Mean nearest-neighbour distance and formation energy of crystals of three elements

The following table gives calculated mean nearest-neighbour distance and formation energy for 13 crystals of three elements. The calculations used PBE and were carried out in VASP 6.6.1.

```
crystal	structure	mean nearest-neighbour distance (Å)	formation energy (eV/atom)
La3AlO6	R-3	2.1212	-3.26
VGe2Sn	Pmm2	2.5994	0.47
Lu4S3O3	Cm	2.2476	-2.68
Zn4GaNi5	P4/m	2.4939	-0.27
Al2Ni3Cu	P-6m2	2.4000	-0.41
CrWO6	P4/n	1.7261	-1.78
ZnPt6Sn	P4/mmm	2.7929	-0.35
Sr3Mg3N4	P2/m	2.2067	-0.55
Ti3WO8	Cmmm	1.9653	-2.73
VWN2	P6_3/mmc	2.1051	-0.71
HfNb3N4	C2/c	2.2105	-1.29
Hf3TaN4	R-3m	2.2477	-1.54
AgSbO2	Pmc2_1	2.1833	-0.78
```

The largest mean nearest-neighbour distance in the table belongs to ZnPt6Sn, and the smallest mean nearest-neighbour distance belongs to CrWO6. In most rows, a higher formation energy is paired with a larger mean nearest-neighbour distance. Treat this as a tendency, not a rule. VWN2 and Lu4S3O3 go against this tendency. The formation energy of VWN2 (−0.71 eV/atom) is higher than that of Lu4S3O3 (−2.68 eV/atom), yet its mean nearest-neighbour distance (2.1051 Å) is smaller than the mean nearest-neighbour distance of Lu4S3O3 (2.2476 Å).